**Crystals of space group I4/mmm that contain oxygen and their calculated density and volume per atom**

Listed below are the density and volume per atom of 11 crystals of space group I4/mmm that contain oxygen. The numbers come from calculations with rev-vdW-DF2 as the method and VASP as the code. The mean atomic mass in the table is not a calculated result but follows directly from the formula.

```
crystal,density (g/cm³),mean atomic mass (u),volume per atom (Å³)
NiO,7.0,37,8.9
Zn3Cu2Cl2O4,5.7,42,12.2
Mg3Cu2Cl2O4,4.0,30,12.6
Mg2CuCl2O2,3.4,31,15.0
CuPb2Cl2O2,7.6,83,18.2
Ba2SnO4,6.6,65,16.5
Sb3S3O2,5.4,62,19.1
Ca2SiO4,3.8,25,10.6
Ca2CuCl2O2,3.7,35,15.9
Sc2SeO2,4.5,40,14.7
Ti2CO2,3.7,28,12.6
```

- Crystals with a higher mean atomic mass tend to have a higher density as well.
- Compare Mg2CuCl2O2 with Ca2SiO4: although Mg2CuCl2O2 has the higher mean atomic mass, 31 u as opposed to 25 u, its density (3.4 g/cm³) is lower than that of Ca2SiO4 (3.8 g/cm³).
- The lower density of Mg2CuCl2O2 comes from the space its atoms occupy. Its volume per atom is 15.0 Å³, while that of Ca2SiO4 is 10.6 Å³, and this more than makes up for the heavier atoms of Mg2CuCl2O2.
- In the density column, the top value is found for CuPb2Cl2O2 and the bottom value for Mg2CuCl2O2, 7.6 g/cm³ and 3.4 g/cm³ respectively.